Density of states near the Fermi level, change in volume per atom, distance to the site's neighbours and substitution energy of point defects in crystals that contain nickel

The data set contains 13 point defects in crystals that contain nickel. For each, the density of states near the Fermi level, change in volume per atom, distance to the site's neighbours and substitution energy were calculated with PBEsol, using the unnamed plane-wave code.

| crystal | crystal structure | defect | DOS within 0.4 eV of the Fermi level (states/eV per atom) | change in volume (%) | mean distance to neighbours (Å) | substitution energy (eV) |
|---|---|---|---|---|---|---|
| FeNi4Pd2Pt | P4mm | Ir-doped, cell of 32 atoms | 1.225 | -0.244 | 2.602 | 0.7 |
| FeNi6Pt | Fm-3m | Co-doped, cell of 32 atoms | 1.222 | -0.208 | 2.504 | 0.4 |
| Fe2Co3Ni3 | P-4m2 | Mo-doped, cell of 32 atoms | 0.923 | 0.738 | 2.494 | 0.2 |
| TiNiSi | Pnma | Sn-doped, cell of 24 atoms | 0.570 | 3.228 | 2.603 | 2.0 |
| Ni3Cu3Sb2 | P-4m2 | Pb-doped, cell of 32 atoms | 0.539 | 0.646 | 2.693 | 0.9 |
| ThNi2B2C | I4/mmm | Cu-doped, cell of 30 atoms | 0.497 | 0.569 | 2.143 | 0.8 |
| NiCuS2 | P3m1 | Mn-doped, cell of 36 atoms | 0.480 | 0.565 | 2.269 | -0.2 |
| HfGaNi | P-62m | Zn-doped, cell of 27 atoms | 0.450 | -0.140 | 2.520 | 0.6 |
| NiIr2RuSi8 | Cmmm | Ga-doped, cell of 24 atoms | 0.289 | 1.299 | 2.581 | 2.3 |
| NiPdSiGe | Pmn2_1 | Al-doped, cell of 32 atoms | 0.284 | -0.213 | 2.571 | -0.5 |
| Al5NiCu2Ag2 | Cm | Sn-doped, cell of 30 atoms | 0.249 | 2.023 | 2.703 | 0.7 |
| NiSi2 | fluorite | Co-doped, cell of 24 atoms | 0.243 | -1.127 | 2.299 | -0.7 |
| Al6NiPt3 | P3m1 | Au-doped, cell of 30 atoms | 0.209 | 0.698 | 2.743 | 1.3 |

Ir-doped FeNi4Pd2Pt shows the highest density of states near the Fermi level in the set, 1.225 states/eV per atom, while Au-doped Al6NiPt3 shows the lowest, 0.209 states/eV per atom. In this table, the density of states near the Fermi level and the distance to the site's neighbours show no clear relation. The mean density of states near the Fermi level is 1.123 states/eV per atom for the 3 crystals that contain iron and 0.381 states/eV per atom for the rest of the table. Only neutral defects are included, and the energies assume that atoms are exchanged with the pure elements.